The values in this table are calculated band gap and birefringence for 9 crystals of space group I-4, obtained with PBE as implemented in VASP.

| crystal | band gap (eV) | birefringence, extraordinary less ordinary index |
|---|---|---|
| ScPO4 | 5.1 | 0.0000 |
| AlNO4 | 5.7 | 0.0000 |
| Si5GeN8 | 3.6 | 0.0016 |
| AlPO4 | 5.7 | 0.0031 |
| AlAsO4 | 4.2 | 0.0129 |
| LiGeBO4 | 4.5 | 0.0158 |
| Sc2CdS4 | 2.4 | 0.0214 |
| BaSrZrHfO6 | 3.7 | 0.0223 |
| SrCaZrTiO6 | 2.8 | 0.0237 |

Across the table, the birefringence tends to be lower in crystals whose band gap is larger. The tendency does not hold for LiGeBO4 and Si5GeN8. Although the band gap of LiGeBO4, 4.5 eV, is larger than that of Si5GeN8, 3.6 eV, its birefringence of 0.0158 is higher than the 0.0016 of Si5GeN8. Replacing one element with the next heavier one of its group raises the birefringence each time: AlNO4 0.0000, AlPO4 0.0031, AlAsO4 0.0129. With PBE, calculated band gaps usually fall below measured values.